The table lists distance to the site's neighbours, change in volume per atom and density of states near the Fermi level for 17 point defects in crystals that contain iridium, calculated with PBE in VASP.

```
crystal      crystal structure                                           defect  mean distance to neighbours (Å)  change in volume (%)  DOS within 0.4 eV of the Fermi level (states/eV per atom)
CoPd2IrAs2              Pmn2_1                                           25% Ni                           2.8348                  -2.3                                                       0.48
LaIn5Ir                 P4/mmm                       Al-doped, cell of 28 atoms                           3.3029                  -0.9                                                       0.39
AlCu6Ir                 P4/mmm                       Ni-doped, cell of 32 atoms                           2.5808                  -0.9                                                       0.37
Pt4Ir                     I4/m                                           25% Ga                           2.7840                  -0.8                                                       0.96
Co3Ir                 P6_3/mmc                       Cu-doped, cell of 24 atoms                           2.5493                  -0.5                                                       1.27
La2Pd3IrGe4               P4mm                                           25% Zn                           2.5485                  -0.1                                                       0.64
Al8Cu3Ir                  C222                                         12.5% Zn                           2.9618                   0.0                                                       0.38
TiIrO4                    Pmmm                        N-doped, cell of 24 atoms                           1.9956                   0.3                                                       0.35
Pt3IrSi4                    Pm                                         6.25% Ga                           2.6535                   0.4                                                       0.23
PdPt2IrSi4                  Pm                                         12.5% Al                           2.6475                   0.6                                                       0.23
Mn3Al3Ir2                P-6m2                                         16.7% Zn                           2.6674                   0.7                                                       0.53
ZnIr2Si2                 P-3m1                                           25% Ge                           2.4911                   0.9                                                       0.35
Ir2P              antifluorite                       Au-doped, cell of 24 atoms                           2.5316                   1.0                                                       0.28
NiPtIr2Si4                  Pm                                         12.5% Ga                           2.6325                   1.3                                                       0.26
NiIrSi2                 Pmn2_1                                         12.5% Pt                           2.6555                   1.3                                                       0.21
LaIrSi3                   I4mm                       Ba-doped, cell of 25 atoms                           3.3217                   1.3                                                       0.32
Al2CuIr                   Pmmm  12.5% Si, −3% biaxial strain in the (100) plane                           2.7629                   1.7                                                       0.35
```

Of all entries, Ba-doped LaIrSi3 has the largest distance to the site's neighbours, 3.3217 Å, and N-doped TiIrO4 the smallest, 1.9956 Å. Sorting the entries by distance to the site's neighbours does not produce any recognizable order in density of states near the Fermi level. The distance to the site's neighbours is almost equal for Ni-doped AlCu6Ir (2.5808 Å) and Cu-doped Co3Ir (2.5493 Å). The density of states near the Fermi level, however, differs clearly: 0.37 states/eV per atom against 1.27 states/eV per atom.